The table lists the bulk modulus, Poisson's ratio and effective hole mass of 16 crystals that contain gallium. All values were calculated with PBEsol in VASP 6.6.1.

\begin{tabular}{lrrr}
\hline
crystal & bulk modulus (GPa) & Poisson's ratio & hole mass (mₑ) \\
\hline
AlGaIn2O6 (Cm) & 125.5 & 0.300 & 2.622 \\
ScGa2BiO6 (R3) & 153.5 & 0.313 & 1.935 \\
YGa2InO6 (R3) & 177.1 & 0.332 & 1.778 \\
GaInB2N4 (P2/m) & 156.8 & 0.376 & 0.697 \\
GaWBiO6 (P312) & 144.5 & 0.313 & 0.559 \\
Li2Ga2TeS3 (C2) & 40.8 & 0.297 & 0.545 \\
Sc2GaInS6 (R3) & 85.1 & 0.352 & 0.516 \\
Sc2GaN3 (I4/mmm) & 210.0 & 0.220 & 0.338 \\
GaCuS2 (I-42d) & 87.6 & 0.310 & 0.331 \\
Ga3BP4 (P-43m) & 99.5 & 0.233 & 0.325 \\
Y5GaN6 (P-6m2) & 136.6 & 0.355 & 0.307 \\
Al2GaAs2P (Cm) & 76.3 & 0.263 & 0.223 \\
Ga4InP5 (Cm) & 80.5 & 0.253 & 0.213 \\
ZnGa2Te4 (I-4) & 34.9 & 0.244 & 0.190 \\
AlGa3SbP3 (R3m) & 74.1 & 0.254 & 0.177 \\
AlGa4As2P3 (R3m) & 78.8 & 0.248 & 0.167 \\
\hline
\end{tabular}

At the top of the range in effective hole mass stands AlGaIn2O6, with 2.622 mₑ. At the bottom stands AlGa4As2P3, with 0.167 mₑ. Crystals with a higher bulk modulus mostly have a larger effective hole mass as well. There are exceptions. Sc2GaN3 and AlGaIn2O6 go against this tendency. The bulk modulus of Sc2GaN3 is higher, 210.0 GPa against 125.5 GPa. Yet its effective hole mass is smaller, 0.338 mₑ against 2.622 mₑ. Likewise, Y5GaN6 has a higher bulk modulus than Li2Ga2TeS3 (136.6 GPa and 40.8 GPa). Its effective hole mass does not follow. It is smaller, with 0.307 mₑ for Y5GaN6 and 0.545 mₑ for Li2Ga2TeS3. The 4 crystals that contain oxygen have a mean effective hole mass of 1.724 mₑ. For the others, the mean is 0.336 mₑ.